## Computed electron affinity and band gap for single layers

Listed here are the electron affinity and band gap of 8 single layers. Each value was computed with rVV10 in VASP. Before these calculations, all crystal structures had been relaxed with PBEsol.

| crystal | electron affinity (eV) | band gap (eV) |
|---|---|---|
| In4Se5S | 5.84 | 0.361 |
| SnO2 | 5.83 | 2.684 |
| PtO2 | 5.25 | 1.719 |
| CrPS4 | 5.10 | 0.676 |
| AlN | 2.67 | 2.725 |
| GeSiO3 | 1.77 | 4.230 |
| AlB3N4 | 1.76 | 3.856 |
| BN | 1.40 | 4.423 |

Of these crystals, In4Se5S has the largest electron affinity, at 5.84 eV. BN has the smallest electron affinity, at 1.40 eV. A larger electron affinity goes with a smaller band gap in most cases here. One exception is SnO2 against CrPS4. SnO2 has the larger electron affinity (5.83 eV against 5.10 eV), but its band gap is larger: 2.684 eV against 0.676 eV. For electron affinity, In4Se5S and SnO2 are close, at 5.84 eV and 5.83 eV. For band gap they are far apart, at 0.361 eV and 2.684 eV. Of these crystals, 3 contain nitrogen. Their mean electron affinity is 1.94 eV, against 4.76 eV for the others.